Results: formation energy and mean nearest-neighbour distance of crystals of space group R3m that contain vanadium

In the table, 21 crystals of space group R3m that contain vanadium are listed together with their formation energy and mean nearest-neighbour distance, obtained from PBE calculations performed in VASP 6.6.1.

\begin{tabular}{lrr}
\hline
crystal & formation energy (eV/atom) & mean nearest-neighbour distance (Å) \\
\hline
V3RuO6 & -1.6833 & 1.76 \\
HfTi2V2N5 & -1.4066 & 2.12 \\
TiVCN & -1.0590 & 2.09 \\
TiTaVC2 & -0.6209 & 2.12 \\
VCu3SeS3 & -0.5862 & 2.26 \\
TiVC & -0.5586 & 2.05 \\
TaNbVC2 & -0.5568 & 2.15 \\
HfVMoC2 & -0.4927 & 2.13 \\
HfVWC2 & -0.4483 & 2.14 \\
Ta3VMoC5 & -0.4461 & 2.19 \\
Ta3VWC5 & -0.4304 & 2.19 \\
ZrVWC2 & -0.4004 & 2.14 \\
TaVWC2 & -0.3839 & 2.12 \\
V2CoNiSi8 & -0.2603 & 2.36 \\
VAlSiC & -0.1985 & 2.17 \\
TiV2Si2C5 & -0.0481 & 1.93 \\
Nb3V3Fe2 & -0.0407 & 2.59 \\
Hf2TaNbV8 & -0.0221 & 2.67 \\
VSiC2 & 0.0541 & 1.91 \\
VAlC2 & 0.1003 & 1.90 \\
VGaC2 & 0.3581 & 1.92 \\
\hline
\end{tabular}

For the crystals listed here, the mean nearest-neighbour distance and the formation energy appear to be unrelated. HfTi2V2N5 and HfVMoC2 have nearly the same mean nearest-neighbour distance (2.12 Å and 2.13 Å) but clearly different formation energies (-1.4066 eV/atom and -0.4927 eV/atom).